## Results for layer spacing, mean nearest-neighbour distance and minimum direct gap of sheets that contain tin

For 12 sheets that contain tin, the layer spacing, mean nearest-neighbour distance and minimum direct gap were calculated with rVV10 using the unnamed code, and the values are given below.

<table>
<tr><th>crystal</th><th>form</th><th>layer spacing (Å)</th><th>mean nearest-neighbour distance (Å)</th><th>minimum direct gap (eV)</th></tr>
<tr><td>SnBiSbTe4</td><td>parallel, Te over Bi</td><td>14.45</td><td>3.1340</td><td>0.5</td></tr>
<tr><td>GeSnBi4Te8</td><td>2 layers</td><td>14.08</td><td>3.1009</td><td>0.6</td></tr>
<tr><td>GeSnSb4Se8</td><td>2 layers</td><td>13.04</td><td>2.8567</td><td>0.3</td></tr>
<tr><td>GeSnBi4S8</td><td>2 layers</td><td>12.58</td><td>2.7720</td><td>0.7</td></tr>
<tr><td>Sn2O3</td><td>2 layers</td><td>6.49</td><td>2.1125</td><td>1.9</td></tr>
<tr><td>Sn4Se7S</td><td>2 layers</td><td>6.03</td><td>2.7354</td><td>0.6</td></tr>
<tr><td>SnSe</td><td>3 layers</td><td>5.94</td><td>2.7904</td><td>0.9</td></tr>
<tr><td>SnS2</td><td>4 layers</td><td>5.85</td><td>2.6227</td><td>1.5</td></tr>
<tr><td>Pt2Sn3S10</td><td>2 layers</td><td>5.67</td><td>2.5112</td><td>1.3</td></tr>
<tr><td>GeSnS2</td><td>2 layers</td><td>5.55</td><td>2.5276</td><td>1.4</td></tr>
<tr><td>SnPb3O4</td><td>3 layers</td><td>5.09</td><td>2.2944</td><td>0.9</td></tr>
<tr><td>MgGeSn2O4</td><td>2 layers</td><td>4.77</td><td>2.0628</td><td>1.7</td></tr>
</table>

Crystals with a larger mean nearest-neighbour distance tend to have a smaller minimum direct gap. This tendency is not followed by SnS2 and SnPb3O4. Although SnS2 has the larger mean nearest-neighbour distance (2.6227 Å, compared with 2.2944 Å for SnPb3O4), its minimum direct gap of 1.5 eV is larger than the 0.9 eV of SnPb3O4. Of all entries, Sn2O3 has the largest minimum direct gap, at 1.9 eV, while GeSnSb4Se8 has the smallest, at 0.3 eV.